## Computed ionisation energy and electron affinity of sheets that contain sulfur

For 16 sheets that contain sulfur, the ionisation energy and electron affinity were calculated at the HSEsol level in VASP 6.6.1. The results are tabulated below. The structures were not relaxed in these runs. They had been relaxed earlier with PBE+D3(BJ).

| crystal | form | ionisation energy (eV) | electron affinity (eV) |
|---|---|---|---|
| Bi2S2O | single layer | 5.386 | 4.2 |
| WS2 | turned 180°, S over W | 5.708 | 3.8 |
| TiS3 | 2 layers | 5.882 | 4.8 |
| MoS2 | turned 180°, S over Mo | 5.886 | 4.1 |
| W2SeS3 | 2 layers | 5.912 | 4.0 |
| PtS2 | 2 layers | 6.047 | 4.7 |
| Al2SeS | parallel, Se over Al | 6.385 | 4.0 |
| TaReS4 | single layer | 6.579 | 4.7 |
| BiSbS3 | single layer | 6.634 | 4.8 |
| ZrS2 | turned 180°, S over a deeper S | 6.923 | 5.2 |
| ZrHfS4 | single layer | 6.961 | 5.1 |
| Sn2SeS3 | 3 layers | 7.004 | 5.1 |
| InS | single layer | 7.016 | 4.3 |
| ZrSnS4 | single layer | 7.193 | 6.2 |
| SnS2 | 2 layers | 7.333 | 5.2 |
| In2S3 | single layer | 7.531 | 5.7 |

A larger electron affinity mostly went together with a higher ionisation energy. TiS3 and Al2SeS went against this trend. TiS3 had the larger electron affinity of the two (4.8 eV against 4.0 eV), yet its ionisation energy was lower: 5.882 eV against 6.385 eV. Comparing BiSbS3 with InS gave one more exception. For BiSbS3, the electron affinity was larger (4.8 eV as opposed to 4.3 eV), whereas the ionisation energy was lower (6.634 eV as opposed to 7.016 eV). The mean electron affinity was 5.5 eV among the 3 crystals that contain zirconium and 4.6 eV among the rest. The electron affinity was largest for ZrSnS4 (6.2 eV) and smallest for WS2 (3.8 eV).